The table lists 18 crystals that contain tin with their mean nearest-neighbour distance, formation energy and minimum optical phonon frequency, calculated with PBE+D3(BJ) in VASP.

| crystal | mean nearest-neighbour distance (Å) | formation energy (eV/atom) | min. optical phonon at Γ (cm⁻¹) |
|---|---|---|---|
| SnSeS (C2/m) | 2.63 | −0.44 | 61 |
| ZrSn2S6 (P-3m1) | 2.57 | −0.91 | 22 |
| CdSnS2 (R3m) | 2.55 | −0.39 | 36 |
| GeSnSe2S2 (Pm) | 2.53 | −0.31 | 74 |
| ZnSnO2 (Imma) | 2.08 | −1.18 | −101 |
| PtSnS4 (P2/m) | 2.43 | −0.51 | 101 |
| LiInSn (half-Heusler) | 2.90 | −0.23 | 154 |
| SnCl4 (P2/c) | 2.41 | −1.02 | 42 |
| SnPbP2 (P3m1) | 2.56 | 0.11 | 33 |
| GeSnSe2S2 (P2/m) | 2.52 | −0.33 | 70 |
| PtSnS4 (C2/m) | 2.45 | −0.51 | 95 |
| SnBi2Sb2Te7 (P-3m1) | 3.07 | −0.20 | 20 |
| SnSeS (P2/m) | 2.64 | −0.44 | 62 |
| SiSnSe2S2 (P2/m) | 2.43 | −0.44 | 95 |
| ZrHfSn2S8 (P3m1) | 2.56 | −1.10 | 16 |
| ZnSn3O4 (Pmm2) | 2.12 | −1.26 | 59 |
| ZnSnO2 (P2_1/m) | 2.06 | −1.24 | 66 |
| WSnS4 (P-6m2) | 2.50 | −0.48 | 32 |

LiInSn has the highest minimum optical phonon frequency (154 cm⁻¹) and ZnSnO2 (Imma) the lowest minimum optical phonon frequency (−101 cm⁻¹). No tendency linking the formation energy to the minimum optical phonon frequency can be made out from these values. The 3 crystals that contain oxygen have a mean minimum optical phonon frequency of 8 cm⁻¹, the others one of 61 cm⁻¹. Imaginary phonon frequencies are recorded in the table with a negative sign. Any such entry shows that the structure is not stable in this form.